Films with (110) faces: ionisation energy and minimum direct gap

Listed below are 7 films with (110) faces with their ionisation energy and minimum direct gap, as calculated with RPBE in GPAW 26.7.0. Before these calculations, all structures had been relaxed using LDA.

| crystal | crystal structure | film | ionisation energy (eV) | minimum direct gap (eV) |
|---|---|---|---|---|
| TiO2(110) | P4_2/mnm | 12.9 Å | 7.231 | 2.199 |
| ScAl2GaN4(110) | – | 8 Å, Ga at the surface | 4.725 | 1.444 |
| LuScAl2N4(110) | – | 8 Å, Lu at the surface | 2.155 | 0.479 |
| Ta2O5(110) | Cmmm | 3.7 Å | 6.529 | 2.807 |
| ScAlN2(110) | – | 8 Å, Sc at the surface | 3.356 | 1.386 |
| InSb(110) | zinc blende | 11.4 Å | 4.278 | 0.844 |
| PbTe(110) | rock salt | 4.5 Å | 4.341 | 1.317 |

TiO2(110) showed the highest ionisation energy in the table (7.231 eV), while the lowest ionisation energy, 2.155 eV, was found for LuScAl2N4(110). A higher ionisation energy mostly went together with a larger minimum direct gap. An exception was TiO2(110): its ionisation energy of 7.231 eV was higher than the 6.529 eV of Ta2O5(110), yet its minimum direct gap, 2.199 eV, was smaller than that of Ta2O5(110), 2.807 eV. Divided into the 3 crystals that contain scandium and the remaining ones, the table gave mean values of ionisation energy of 3.412 eV and 5.595 eV.